Listed below are 8 crystals of space group C2/m that contain iron. For each, the maximum atomic spin moment and density of states near the Fermi level were calculated with PBE, using VASP 6.6.1.

```
crystal     max. spin moment of an atom (μB)  DOS within 0.2 eV of the Fermi level (states/eV per atom)
FeRuBi2O6                                3.3                                                        0.5
FeCo2Pt3                                 3.0                                                        1.1
Fe3Ni5Pt2                                2.8                                                        1.1
Fe5Ni2                                   2.7                                                        1.0
Fe3Co2                                   2.6                                                        0.6
Fe6Co                                    2.5                                                        0.7
MnFe6                                    2.3                                                        1.0
LaTiFe4Si4                               0.2                                                        0.9
```

Knowing the density of states near the Fermi level of a crystal here gives no clear hint about its maximum atomic spin moment.